The change in volume per atom, distance to the site's neighbours and substitution energy of point defects in crystals that contain tin from calculation

Each of the 7 point defects in crystals that contain tin in the table has been treated with PBE+D3(BJ) in VASP, and the change in volume per atom, distance to the site's neighbours and substitution energy given there are the results of these calculations.

\begin{tabular}{lrrrrr}
\hline
crystal & crystal structure & defect & change in volume (\%) & mean distance to neighbours (Å) & substitution energy (eV) \\
\hline
CuSnO2 & P4mm & Cd-doped, cell of 32 atoms & 3.5 & 2.3174 & -1.170 \\
Sn2Se3S & P3m1 & Nb-doped, cell of 24 atoms & -1.9 & 2.6101 & -0.728 \\
HfPtSnSe6 & P3m1 & Ti-doped, cell of 36 atoms & -1.5 & 2.5811 & -1.896 \\
ZrSnSe2S2 & Pm & I-doped, cell of 24 atoms & 3.8 & 3.0204 & -0.675 \\
Ti2Sn2SeS7 & P3m1 & Bi-doped, cell of 36 atoms & 1.2 & 2.6884 & 1.460 \\
Sn2SeS3 & P3m1 & Sb-doped, cell of 36 atoms & 0.0 & 2.6442 & 0.945 \\
Sn3Se4S2 & Cm & Sb-doped, cell of 27 atoms & -0.5 & 2.9358 & 1.483 \\
\hline
\end{tabular}

A larger distance to the site's neighbours generally goes along with a higher substitution energy in this table. Counter to this trend, the distance to the site's neighbours of I-doped ZrSnSe2S2 (3.0204 Å) is larger than that of Bi-doped Ti2Sn2SeS7 (2.6884 Å), and yet the substitution energy of I-doped ZrSnSe2S2 (-0.675 eV) is lower than that of Bi-doped Ti2Sn2SeS7 (1.460 eV). At the upper end of the substitution energy values stands Sb-doped Sn3Se4S2 with 1.483 eV. The lower end is held by Ti-doped HfPtSnSe6, with -1.896 eV. Defect energies in this section are for neutral defects, with atoms exchanged with the pure elements.